Calculated surface energy and density of states near the Fermi level for films that contain gold

Below are the surface energy and density of states near the Fermi level of 10 films that contain gold, all calculated with LDA using SIESTA.

| crystal | crystal structure | film | surface energy (J/m²) | DOS within 0.2 eV of the Fermi level (states/eV per atom) |
|---|---|---|---|---|
| AuGe2(311) | fluorite | 7.5 Å | 0.86 | 0.35 |
| AuSn(11-20) | NiAs type | 8.6 Å | 1.03 | 0.41 |
| Cu2AuSn3(110) | C2/m | 8.2 Å | 1.16 | 0.44 |
| InAu3(100) | Pmmn | 9.4 Å | 1.19 | 0.39 |
| MgAu(110) | CsCl type | 11.5 Å | 1.29 | 0.34 |
| Y3Au2(100) | P4/mbm | 12.1 Å | 1.59 | 1.07 |
| Ag3Au2(10-11) | R-3m | 9.9 Å | 1.63 | 0.30 |
| Cu3Au(111) | Cu3Au type | 8.6 Å | 1.92 | 0.26 |
| AuPt(11-20) | WC type | 12.5 Å | 2.13 | 0.58 |
| MnAu2(001) | I4/mmm | 13.0 Å | 2.15 | 0.51 |

In this set, Y3Au2(100) has the highest density of states near the Fermi level and Cu3Au(111) the lowest density of states near the Fermi level, with values of 1.07 states/eV per atom and 0.26 states/eV per atom. Across the table, the density of states near the Fermi level and the surface energy vary without a clear pattern between them.